This table collects LDA results for the effective hole mass, effective electron mass and shear modulus of 9 crystals that contain indium. I performed the calculations with Quantum ESPRESSO.

```
crystal            hole mass (mₑ)  electron mass (mₑ)  shear modulus (GPa)
AlInAg2Te4 (I-4)            0.168               0.059                 17.0
ScInN2 (C2/m)               0.718               0.447                119.4
InP (zinc blende)           0.110               0.045                 33.9
ScInN2 (P-4m2)              1.069               0.279                 45.0
GaInCdTe4 (I-4)             0.156               0.084                 18.8
GaInO3 (P6_3/mmc)           1.600               0.206                 80.8
InB2N3 (P3m1)               0.571               0.338                122.0
InBN2 (P-4m2)               0.332               0.184                120.9
InP (wurtzite)              0.145               0.054                 33.4
```

In terms of shear modulus, InB2N3 (122.0 GPa) and AlInAg2Te4 (17.0 GPa) mark the two ends of the set. In general, the effective electron mass is larger where the shear modulus is higher, although the trend is not strict. An exception: InP (zinc blende) has a higher shear modulus than AlInAg2Te4 (33.9 GPa against 17.0 GPa), yet its effective electron mass of 0.045 mₑ is smaller than the 0.059 mₑ of AlInAg2Te4. I find another exception in InBN2 and ScInN2 (P-4m2). With 120.9 GPa against 45.0 GPa, InBN2 has the higher shear modulus, but its effective electron mass is smaller than that of ScInN2 (P-4m2), at 0.184 mₑ compared with 0.279 mₑ. The 4 crystals that contain nitrogen have a mean shear modulus of 101.8 GPa, against 36.8 GPa for the rest.